### Results for sheets that contain gallium: ionisation energy, minimum direct gap and electron affinity

For 10 sheets that contain gallium, the ionisation energy, minimum direct gap and electron affinity were calculated with HSE06@PBE, using GPAW 26.7.0, and are collected in the table. All structures had previously been relaxed using r2SCAN+D3(BJ).

| crystal | form | ionisation energy (eV) | minimum direct gap (eV) | electron affinity (eV) |
|---|---|---|---|---|
| Ga3In3Se4S2 | single layer | 6.33 | 2.587 | 3.9 |
| Ga2In4TeSe5 | 2 layers | 5.84 | 1.610 | 4.3 |
| Ga3InSe4 | 2 layers | 5.97 | 2.087 | 3.9 |
| GaS | turned 180°, S over Ga | 6.44 | 3.211 | 3.6 |
| GaTeCl | single layer | 7.03 | 3.377 | 3.8 |
| GaIn2Se3 | 2 layers | 5.97 | 1.909 | 4.1 |
| GaSe | 4 layers | 5.62 | 1.985 | 3.6 |
| Ga5InTe6 | single layer | 5.31 | 2.035 | 3.3 |
| GaTe | 3 layers | 5.03 | 1.704 | 3.7 |
| AlGaTe2 | 2 layers | 5.52 | 2.472 | 3.5 |

Of the listed crystals, GaTeCl has the largest minimum direct gap, at 3.377 eV, and Ga2In4TeSe5 the smallest, at 1.610 eV. Where the ionisation energy is higher, the minimum direct gap is usually larger too.

One exception is given by GaIn2Se3 and AlGaTe2, with values of ionisation energy of 5.97 eV and 5.52 eV and values of minimum direct gap of 1.909 eV and 2.472 eV. Here the crystal with the higher ionisation energy, GaIn2Se3, has the smaller minimum direct gap. Averaged over the 5 crystals that contain selenium, the minimum direct gap is 2.036 eV. The remaining crystals average 2.560 eV.